# Films with (100) faces: band gap, ionisation energy, surface energy and electron affinity

Using PBEsol as implemented in VASP 6.6.1, the band gap, ionisation energy, surface energy and electron affinity were calculated for 6 films with (100) faces. The results are shown below.

| crystal | crystal structure | film | band gap (eV) | ionisation energy (eV) | surface energy (J/m²) | electron affinity (eV) |
|---|---|---|---|---|---|---|
| Zn5Te2Se3(100) | Imm2 | 6.2 Å | 1.73 | 5.483 | 0.39 | 3.751 |
| GePbSeS(100) | Pmn2_1 | 10.2 Å | 0.50 | 4.446 | 0.38 | 3.951 |
| Ga3AsP2(100) | Cmc2_1 | 11.6 Å | 1.31 | 5.271 | 0.76 | 3.961 |
| CuBiS2(100) | Pnma | 9.2 Å | 0.36 | 4.373 | 0.40 | 4.012 |
| TiGeO4(100) | Imm2 | 3.7 Å | 3.75 | 8.110 | 0.40 | 4.359 |
| Ga2InN3(100) | Cmc2_1 | 5.0 Å | 1.16 | 5.981 | 1.80 | 4.823 |

The electron affinity ranges from 3.751 eV for Zn5Te2Se3(100) up to 4.823 eV for Ga2InN3(100). Crystals with a larger electron affinity mostly have a higher surface energy as well. Check TiGeO4(100) and Ga3AsP2(100) for yourself. TiGeO4(100) has the larger electron affinity (4.359 eV, against 3.961 eV for Ga3AsP2(100)), yet its surface energy (0.40 J/m²) is lower than that of Ga3AsP2(100) (0.76 J/m²).